Calculations with r2SCAN, run in VASP 6.6.1, gave the minimum direct gap, effective hole mass and volume per atom of 12 crystals that contain nitrogen, which are listed in the table. Unlike the other columns, the mean atomic mass did not come from the calculations. It followed directly from the formula.

| crystal | structure | minimum direct gap (eV) | hole mass (mₑ) | mean atomic mass (u) | volume per atom (Å³) |
|---|---|---|---|---|---|
| AlGaIn3N5 | R3m | 0.59 | 0.25 | 51.1 | 13.7 |
| AlCdNO | Pmc2_1 | 1.93 | 1.07 | 42.3 | 12.8 |
| Y3Sc4N7 | Cm | 1.09 | 0.37 | 38.9 | 12.9 |
| YSc2GaN4 | Pmmm | 0.97 | 0.40 | 38.1 | 11.8 |
| AgCNO | R3m | 2.13 | 1.24 | 37.5 | 14.8 |
| YSc2N3 | I4/mmm | 0.68 | 0.36 | 36.8 | 12.6 |
| Y2Sc5AlN8 | C222 | 0.58 | 0.36 | 33.9 | 12.0 |
| GaBPN | P3m1 | 0.75 | 0.38 | 31.4 | 11.8 |
| ZnAlNO | Pmc2_1 | 2.91 | 0.98 | 30.6 | 11.0 |
| Y2Al3BN6 | Cm | 2.73 | 1.08 | 29.5 | 12.0 |
| Al2GaN3 | C222 | 3.83 | 0.64 | 27.6 | 10.7 |
| Al4N3F3 | C2 | 3.99 | 2.02 | 20.7 | 9.6 |

Crystals with a larger effective hole mass mostly had a larger minimum direct gap as well. The tendency did not hold for AgCNO and Al2GaN3. Although the effective hole mass of AgCNO was larger (1.24 mₑ, compared with 0.64 mₑ), its minimum direct gap came out smaller (2.13 eV, compared with 3.83 eV). The largest effective hole mass in the table was found for Al4N3F3 (2.02 mₑ), the smallest effective hole mass for AlGaIn3N5 (0.25 mₑ).